**Maximum zone-centre phonon frequency without LO shift and lattice parameter a for a set of crystals with the cubic perovskite structure**

Collected here are the maximum zone-centre phonon frequency without LO shift and lattice parameter a of 9 crystals with the cubic perovskite structure, as obtained from LAK calculations in VASP.

| crystal | max. phonon at Γ, no LO shift (cm⁻¹) | a (Å) |
|---|---|---|
| LaAlO3 | 655.5 | 3.812 |
| TiGeO3 | 555.9 | 3.901 |
| SrZrO3 | 545.5 | 4.175 |
| LiNbO3 | 535.5 | 3.955 |
| PbTiO3 | 491.1 | 3.971 |
| KNbO3 | 478.6 | 4.055 |
| AgNbO3 | 473.9 | 3.995 |
| SrHfS3 | 341.8 | 4.984 |
| SrHfSe3 | 211.7 | 5.234 |

Among these crystals, the highest maximum zone-centre phonon frequency without LO shift belongs to LaAlO3 (655.5 cm⁻¹) and the lowest maximum zone-centre phonon frequency without LO shift to SrHfSe3 (211.7 cm⁻¹). In most cases, a crystal with a higher maximum zone-centre phonon frequency without LO shift has a smaller lattice parameter a. An exception to the tendency is found in SrZrO3 and PbTiO3, where the maximum zone-centre phonon frequency without LO shift is higher for SrZrO3 (545.5 cm⁻¹ versus 491.1 cm⁻¹) while the lattice parameter a of SrZrO3 is larger (4.175 Å versus 3.971 Å). Averaged over the 3 crystals that contain strontium, the maximum zone-centre phonon frequency without LO shift is 366.3 cm⁻¹. For the remaining crystals the mean is 531.8 cm⁻¹.